**Table of density and band gap for crystals that contain oxygen**

We calculated the density and band gap of 11 crystals that contain oxygen with PBE in SIESTA 5.4.2. The table collects the results. The mean atomic mass follows from the formula and is not a calculated result.

| crystal | mean atomic mass (u) | density (g/cm³) | band gap (eV) |
|---|---|---|---|
| Mg3ScGaO6 (R3m) | 25.8 | 3.57 | 2.461 |
| CaVO3 (cubic perovskite) | 27.8 | 4.19 | 0.000 |
| Na3InO2 (Pmmm) | 36.0 | 3.29 | 0.000 |
| MnCuO2 (C2/m) | 37.6 | 5.27 | 0.000 |
| MgNb2SnO8 (Amm2) | 38.1 | 4.46 | 1.858 |
| HfTi2GeO8 (P422) | 39.6 | 6.40 | 0.280 |
| Sr2TiRuO6 (P4/mmm) | 42.0 | 5.69 | 0.000 |
| ZrSnO4 (Cmmm) | 45.7 | 5.79 | 1.687 |
| Hf3SiO8 (Immm) | 57.6 | 8.26 | 2.576 |
| Ba3MgP2O (P4/mmm) | 73.5 | 3.76 | 0.549 |
| In3Au5O4 (C2/m) | 116.1 | 9.52 | 0.000 |

The crystals with a higher mean atomic mass mostly also have a higher density. Ba3MgP2O runs against this tendency: its mean atomic mass is higher than that of HfTi2GeO8 (73.5 u vs. 39.6 u), but its density is lower (3.76 g/cm³ vs. 6.40 g/cm³). With a volume per atom of 32.464 Å³ against 10.273 Å³ for HfTi2GeO8, Ba3MgP2O has the lower density even though its atoms are heavier. For the 3 crystals that contain magnesium, the mean density is 3.93 g/cm³, compared with 6.05 g/cm³ for the rest. In3Au5O4 has the highest density in the table (9.52 g/cm³), and Na3InO2 has the lowest density (3.29 g/cm³).